# Screening of crystals that contain yttrium: volume per atom and density

Calculations with PET-OMAD-S in UPET provided the volume per atom and density of 11 crystals that contain yttrium, which are presented in the following table. Unlike the other columns, the mean atomic mass is not a result of the calculations but is obtained from the formula of each crystal.

```
crystal             mean atomic mass (u)  volume per atom (Å³)  density (g/cm³)
YScAl2Ga2N6 (Pmm2)                    34                10.273              5.5
YAlBN3 (P3m1)                         28                11.165              4.2
YScAl4N6 (Cm)                         27                11.942              3.8
Y6ScAlN8 (C2/m)                       45                13.167              5.7
LaYV2O8 (I-4m2)                       38                14.225              4.5
Y2O3 (R-3c)                           45                14.258              5.3
Y3AlN4 (P3m1)                         44                15.782              4.6
YCuAs2 (P4/nmm)                       76                18.100              6.9
YInPt2P (P4/nmm)                     125                19.143             10.8
YScGaAu (F-43m)                      100                20.526              8.1
YSe (rock salt)                       84                23.022              6.1
```

YSe shows the largest volume per atom in the set, 23.022 Å³, while the smallest volume per atom, 10.273 Å³, is found for YScAl2Ga2N6. Crystals with a larger volume per atom tend to have a higher mean atomic mass as well, although the trend is not without exceptions. One departure from the trend concerns YScAl4N6 and YScAl2Ga2N6. With 11.942 Å³ against 10.273 Å³, YScAl4N6 has the larger volume per atom, but its mean atomic mass (27 u) is lower than that of YScAl2Ga2N6 (34 u). A further exception concerns YSe and YInPt2P: YSe has the larger volume per atom (23.022 Å³ against 19.143 Å³), yet its mean atomic mass is lower than that of YInPt2P (84 u against 125 u). The mean volume per atom is 12.466 Å³ for the 5 entries that contain aluminium and 18.212 Å³ for all other entries.